Calculations with MACE-MPA-0 in MACE 0.3.16 gave the change in volume per atom and distance to the site's neighbours listed here for 10 point defects in crystals that contain zinc.

```
crystal,crystal structure,defect,change in volume (%),mean distance to neighbours (Å)
ZnSiN2,R3m,"C-doped, cell of 28 atoms",0.488,1.754
MgZnSn2O6,R3,"Al-doped, cell of 40 atoms",-1.558,1.977
Mg6ZnCdO8,P2/m,6.25% F,2.388,2.277
Zn2Cd2SeS3,R3m,"Au-doped, cell of 48 atoms",-0.586,2.514
ZnAg2GeSe4,I-4,"Sn-doped, cell of 40 atoms",1.149,2.590
Zn2CdSeS2,Imm2,"Cl-doped, cell of 30 atoms",-0.404,2.677
ZnTe,zinc blende,12.5% Ga,-0.366,2.720
CdZnS2,P-4m2,"Bi-doped, −1.5% biaxial strain in the (001) plane, cell of 32 atoms",1.331,2.734
K2MgZnF6,Fm-3m,"Na-doped, cell of 30 atoms",-0.990,2.861
HgZnTe2,P3m1,11.1% Bi,1.823,3.050
```

Of all entries, Mg6ZnCdO8 with 6.25% F has the largest change in volume per atom (2.388 %) and Al-doped MgZnSn2O6 the smallest (-1.558 %). Within this table, the distance to the site's neighbours does not follow the change in volume per atom in any clear way.